# Table of minimum optical phonon frequency, mean nearest-neighbour distance, bulk modulus and Young's modulus for crystals of space group Ima2

The table holds calculated minimum optical phonon frequency, mean nearest-neighbour distance, bulk modulus and Young's modulus. It covers 6 crystals of space group Ima2. The method is PBEsol, and the program is VASP 6.6.1.

| crystal | min. optical phonon at Γ (cm⁻¹) | mean nearest-neighbour distance (Å) | bulk modulus (GPa) | Young's modulus (GPa) |
|---|---|---|---|---|
| HfNbSi | 121.7 | 2.6449 | 175.43 | 290.56 |
| ZrTaSi | 107.2 | 2.6541 | 176.44 | 287.10 |
| HfTaSi | 109.4 | 2.6383 | 186.40 | 303.57 |
| HfMoSi | 122.9 | 2.5954 | 196.17 | 277.26 |
| ZrWSi | 105.1 | 2.6106 | 199.68 | 269.59 |
| HfWSi | 109.0 | 2.5906 | 211.62 | 289.78 |

Where the mean nearest-neighbour distance is larger, the bulk modulus is usually lower. ZrTaSi and HfNbSi are one exception to this. The mean nearest-neighbour distance of ZrTaSi is larger (2.6541 Å against 2.6449 Å). Its bulk modulus is higher (176.44 GPa against 175.43 GPa). The mean nearest-neighbour distance ranges from 2.5906 Å for HfWSi to 2.6541 Å for ZrTaSi.